Here are 13 crystals that contain oxygen with their Young's modulus, mean nearest-neighbour distance and bulk modulus. None of these numbers were measured. They come from MACE-MPA-0 calculations run in MACE. The mean atomic mass is simply worked out from the chemical formula, not from the calculations.

| crystal | Young's modulus (GPa) | mean nearest-neighbour distance (Å) | bulk modulus (GPa) | mean atomic mass (u) |
|---|---|---|---|---|
| Bi3SbPClO4 (Cm) | 41.65 | 2.324 | 32 | 87.9 |
| Y4TeSeO4 (Cmmm) | 63.17 | 2.466 | 71 | 62.6 |
| Ag3SbO4 (P-43n) | 24.32 | 2.103 | 72 | 63.7 |
| CuSnO2 (Pm) | 86.76 | 2.046 | 79 | 53.6 |
| Cd2Ag2AsPO8 (Amm2) | 63.46 | 1.831 | 89 | 48.2 |
| LaScCO (R3m) | 157.89 | 2.417 | 112 | 53.0 |
| La4Hf3O12 (R-3) | 186.93 | 2.145 | 146 | 67.5 |
| ScSbO4 (I4_1/amd) | 136.58 | 1.938 | 150 | 38.5 |
| AlInSiGeO7 (P1) | 175.60 | 1.745 | 152 | 32.2 |
| ZrO2 (Pbca) | 162.93 | 2.080 | 161 | 41.1 |
| YWO4 (Cmmm) | 181.93 | 2.038 | 169 | 56.1 |
| YAl4In3O12 (R3) | 214.20 | 1.990 | 182 | 36.7 |
| HfTa2NbO8 (Imm2) | 201.21 | 2.037 | 235 | 63.4 |

In most cases, the crystal with the larger mean nearest-neighbour distance also has the higher mean atomic mass. Not every crystal fits. LaScCO has a larger mean nearest-neighbour distance than HfTa2NbO8, 2.417 Å against 2.037 Å. Yet its mean atomic mass is lower, 53.0 u against 63.4 u.

Likewise, compare Y4TeSeO4 with La4Hf3O12. The mean nearest-neighbour distance is 2.466 Å for Y4TeSeO4 and 2.145 Å for La4Hf3O12. The mean atomic mass is 62.6 u for Y4TeSeO4 and 67.5 u for La4Hf3O12. Here the crystal with the larger mean nearest-neighbour distance has the mean atomic mass that is lower. By mean nearest-neighbour distance, Ag3SbO4 and ZrO2 are almost twins, at 2.103 Å and 2.080 Å. By mean atomic mass they are not. It is 63.7 u for Ag3SbO4 and 41.1 u for ZrO2.